Table of Young's modulus and formation energy for crystals that contain selenium

Listed below are 6 crystals that contain selenium with their Young's modulus and formation energy, as calculated with PET-OMAD-S in UPET. The mean atomic mass listed for each crystal followed from its formula and was not computed.

```
crystal,structure,Young's modulus (GPa),formation energy (eV/atom),mean atomic mass (u)
ZnCd3Se4,Pm,45.44,-0.5810,89.8
Cd5HgSeS5,P3m1,42.72,-0.5446,83.5
ZnBeTeSe,I-4m2,82.60,-0.5046,70.2
Cd3TeSeS,P3m1,39.07,-0.4943,96.0
Cd8Te3Se4S,R3m,37.00,-0.4818,101.9
Ga4Cu2P2Se3S,C2,88.23,-0.4631,61.4
```

A higher Young's modulus mostly went together with a lower mean atomic mass. The tendency did not hold for ZnCd3Se4 and Cd5HgSeS5. With a higher Young's modulus (45.44 GPa against 42.72 GPa), ZnCd3Se4 nevertheless had the higher mean atomic mass of the two (89.8 u against 83.5 u). No crystal in the table exceeded Ga4Cu2P2Se3S in Young's modulus, which came to 88.23 GPa, and none fell below Cd8Te3Se4S, at 37.00 GPa.